Calculated maximum gap near the Fermi level and maximum atomic spin moment of 11 point defects in crystals that contain chromium are collected in the table. All values were obtained with r2SCAN+rVV10 in the unnamed code. The calculations start from structures previously relaxed with r2SCAN.

```
crystal     crystal structure                                                defect  max. gap near the Fermi level (eV)  max. spin moment of an atom (μB)
Na2CrO4                  Cmcm            Na vacancy (4-fold site), cell of 27 atoms                                2.99                             0.087
Li2CrO4                  Cmcm                                                 25% V                                2.45                             0.258
MgMnCr4Se8              F-43m  Se vacancy (next to 3 Cr and 1 Mn), cell of 27 atoms                                0.25                             4.405
ZnCr2O4              I4_1/amd                             F-doped, cell of 28 atoms                                1.61                             2.680
CrAl3Cd2S8               R-3m   S vacancy (next to 3 Al and 1 Cd), cell of 27 atoms                                0.84                             2.785
Cr2F5                    C2/c            Cr vacancy (6-fold site), cell of 27 atoms                                0.64                             2.506
NaCrS2                   R-3m                          Cr vacancy, cell of 27 atoms                                1.34                             2.632
TaCr3Ag2S8               R-3m   S vacancy (next to 1 Ag and 3 Cr), cell of 27 atoms                                0.58                             2.935
Sr2CrClO4                Pbcm             O vacancy (site 2 of 2), cell of 31 atoms                                1.34                             1.865
CrPb2O5                  C2/m                      H interstitial, cell of 33 atoms                                1.05                             0.702
CsCrS2                   R-3m                             P-doped, cell of 28 atoms                                0.72                             2.879
```

The maximum gap near the Fermi level mostly decreases as the maximum atomic spin moment increases. F-doped ZnCr2O4 departs from this trend. Its maximum atomic spin moment is larger than that of the H interstitial in CrPb2O5 (2.680 μB against 0.702 μB), yet its maximum gap near the Fermi level is larger (1.61 eV against 1.05 eV).